Below you will find 8 crystals of four elements, together with their density, formation energy and mean nearest-neighbour distance. These numbers were calculated using VASP and r2SCAN. Bear in mind that these calculations cannot show whether every one of these crystals can be made. Some of them exist only on paper.

```json
[
  {"crystal": "CsRbPb2Br6", "structure": "P4/mmm", "density (g/cm³)": 4.43, "formation energy (eV/atom)": -1.5612, "mean nearest-neighbour distance (Å)": 3.208},
  {"crystal": "KTiTlF6", "structure": "P3m1", "density (g/cm³)": 4.89, "formation energy (eV/atom)": -3.2712, "mean nearest-neighbour distance (Å)": 2.096},
  {"crystal": "ScAl2GaAs4", "structure": "P4/mmm", "density (g/cm³)": 5.09, "formation energy (eV/atom)": -0.4866, "mean nearest-neighbour distance (Å)": 2.637},
  {"crystal": "ScGa2InO6", "structure": "R3", "density (g/cm³)": 6.03, "formation energy (eV/atom)": -2.4471, "mean nearest-neighbour distance (Å)": 1.973},
  {"crystal": "SiGe4Sn8Pb3", "structure": "P3m1", "density (g/cm³)": 6.12, "formation energy (eV/atom)": 0.1482, "mean nearest-neighbour distance (Å)": 2.656},
  {"crystal": "HfTi2MoSi4", "structure": "Pmm2", "density (g/cm³)": 6.47, "formation energy (eV/atom)": -0.3802, "mean nearest-neighbour distance (Å)": 2.566},
  {"crystal": "CaSn2PbO6", "structure": "P4/mmm", "density (g/cm³)": 7.25, "formation energy (eV/atom)": -1.9722, "mean nearest-neighbour distance (Å)": 2.185},
  {"crystal": "HfTi2Pb3O9", "structure": "Pm", "density (g/cm³)": 8.71, "formation energy (eV/atom)": -2.6662, "mean nearest-neighbour distance (Å)": 2.028}
]
```

The highest formation energy in this table is that of SiGe4Sn8Pb3, 0.1482 eV/atom, while the lowest is that of KTiTlF6, -3.2712 eV/atom. In most cases, a crystal whose mean nearest-neighbour distance is larger also has a higher formation energy. Not every pair follows this. The formation energy of CsRbPb2Br6 (-1.5612 eV/atom) is lower than that of HfTi2MoSi4 (-0.3802 eV/atom), even though CsRbPb2Br6 has a larger mean nearest-neighbour distance, 3.208 Å against 2.566 Å. The same thing happens with KTiTlF6 and ScGa2InO6. Although KTiTlF6 has a larger mean nearest-neighbour distance than ScGa2InO6 (2.096 Å versus 1.973 Å), its formation energy is lower (-3.2712 eV/atom versus -2.4471 eV/atom).